**Mean nearest-neighbour distance and surface energy of films that contain bismuth**

For 8 films that contain bismuth, the table gives the mean nearest-neighbour distance and surface energy as obtained from PET-OMat-S calculations carried out with UPET 0.3.1.

| crystal | crystal structure | film | mean nearest-neighbour distance (Å) | surface energy (J/m²) |
|---|---|---|---|---|
| LuBi(001) | rock salt | 12.3 Å | 3.086 | 0.4 |
| IrBi2(010) | P2_1/c | 3.4 Å | 2.644 | 0.6 |
| Na3Bi(110) | Fm-3m | 8.1 Å | 3.210 | 0.3 |
| NiBiP(100) | Pca2_1 | 9.0 Å | 2.387 | 0.3 |
| NaBiSeS(11-20) | R3m | 8.2 Å | 2.677 | 0.3 |
| PbBi(110) | P4/mmm | 12.5 Å | 3.424 | 0.3 |
| Zr6GeBi2(10-10) | P-62m | 19.8 Å | 2.862 | 1.1 |
| ScBi(001) | rock salt | 14.9 Å | 2.973 | 0.5 |

Knowing the mean nearest-neighbour distance of a crystal in this table tells us little about its surface energy.